# Degree of spin polarisation near the Fermi level, maximum atomic spin moment and density of states near the Fermi level of crystals that contain oxygen

Listed are 16 crystals that contain oxygen and their degree of spin polarisation near the Fermi level, maximum atomic spin moment and density of states near the Fermi level. The calculations used rSCAN and were carried out in VASP 6.6.1. The structures were relaxed with a different method, PBEsol, before these calculations. The mean atomic mass is not a calculated result. It follows from the chemical formula.

| crystal | degree of spin polarisation (%) | mean atomic mass (u) | max. spin moment of an atom (μB) | DOS within 0.2 eV of the Fermi level (states/eV per atom) |
|---|---|---|---|---|
| ScRuBi2O6 (R3) | 100 | 66.00 | 0.8 | 0.4 |
| SrMn2PbO6 (Fm-3m) | 100 | 50.07 | 2.9 | 0.2 |
| HfCrNO (R3m) | 98 | 65.12 | 1.3 | 0.4 |
| Pr2CuO4 (I4/mmm) | 96 | 58.48 | 1.7 | 1.8 |
| Sr2ZrRuO6 (P4/mmm) | 90 | 46.35 | 1.5 | 0.2 |
| La2VZnO6 (P4/mmm) | 87 | 49.01 | 1.1 | 0.3 |
| Sr2Fe2S2OF2 (I4/mmm) | 83 | 45.01 | 3.5 | 0.2 |
| TiNbO4 (I-4m2) | 73 | 34.13 | 0.5 | 0.4 |
| SrRuO3 (cubic perovskite) | 62 | 47.34 | 1.5 | 0.2 |
| BaSrRu2O6 (Fm-3m) | 55 | 52.31 | 1.4 | 0.3 |
| Ca2Fe2S2OF2 (I4/mmm) | 51 | 34.44 | 3.5 | 0.3 |
| BaRuO3 (cubic perovskite) | 49 | 57.28 | 1.6 | 0.2 |
| RuPbO3 (cubic perovskite) | 45 | 71.25 | 1.5 | 0.3 |
| VPb2BiO6 (P4/mmm) | 28 | 77.03 | 1.0 | 0.1 |
| Sr2FeRuO6 (P4/mmm) | 26 | 42.81 | 3.6 | 0.2 |
| TiNb2O6 (P-3m1) | 8 | 36.63 | 0.7 | 0.9 |

Sorted by density of states near the Fermi level, the crystals show no orderly pattern in their degrees of spin polarisation near the Fermi level.